Calculated values of band gap and mean nearest-neighbour distance for 9 crystals with the cubic perovskite structure that contain oxygen follow. Method: optB86b-vdW. Program: VASP. The mean atomic mass is not a calculated result. It follows from the formula.

| crystal | band gap (eV) | mean atomic mass (u) | mean nearest-neighbour distance (Å) |
|---|---|---|---|
| SrTiO3 | 1.8 | 36.70 | 2.1208 |
| LaAlO3 | 3.6 | 42.78 | 2.0521 |
| LiWO3 | 0.0 | 47.76 | 2.1031 |
| SrGeO3 | 0.0 | 41.65 | 2.0828 |
| AlInO3 | 0.0 | 37.96 | 2.0006 |
| YAlO3 | 2.9 | 32.78 | 1.9986 |
| BaSnO3 | 0.7 | 60.81 | 2.2450 |
| SrNbO3 | 0.0 | 45.70 | 2.2027 |
| SrHfO3 | 3.8 | 62.82 | 2.2275 |

In most cases, the mean atomic mass is higher where the mean nearest-neighbour distance is larger. Compare SrTiO3 and LaAlO3: mean nearest-neighbour distance 2.1208 Å against 2.0521 Å, mean atomic mass 36.70 u against 42.78 u. Despite the larger mean nearest-neighbour distance, SrTiO3 has the lower mean atomic mass. For BaSnO3 the mean nearest-neighbour distance is 2.2450 Å, the largest mean nearest-neighbour distance listed. For YAlO3 it is 1.9986 Å, the smallest mean nearest-neighbour distance listed.